This table holds calculated values, not measured ones: the change in volume per atom and distance to the site's neighbours of 6 point defects in crystals that contain tin, obtained with SOGGA in VASP.

```
crystal,crystal structure,defect,change in volume (%),mean distance to neighbours (Å)
ZrHfSn,P-62m,"Ti-doped, cell of 27 atoms",-0.8,2.7509
Sn3PbTe4,Cmmm,"Sb-doped, cell of 32 atoms",-0.9,3.0565
Ba2SnO4,I4/mmm,"Bi-doped, cell of 35 atoms",2.5,2.1896
Cu2ZnSnSe4,I-4,"Lu-doped, cell of 32 atoms",0.3,2.6484
Zn4GeSnO8,F-43m,"Cd-doped, cell of 28 atoms",2.5,2.2441
Au2PdSn3,R-3c,"Ni-doped, cell of 24 atoms",-1.1,2.6843
```

On the whole, the change in volume per atom is smaller where the distance to the site's neighbours is larger, though not in every case. The tendency does not hold for Ti-doped ZrHfSn and Ni-doped Au2PdSn3. The distance to the site's neighbours of Ti-doped ZrHfSn is 2.7509 Å and that of Ni-doped Au2PdSn3 is 2.6843 Å, but the change in volume per atom of Ti-doped ZrHfSn, -0.8 %, is larger than the -1.1 % of Ni-doped Au2PdSn3. I find the largest distance to the site's neighbours for Sb-doped Sn3PbTe4, 3.0565 Å, and the smallest for Bi-doped Ba2SnO4, 2.1896 Å.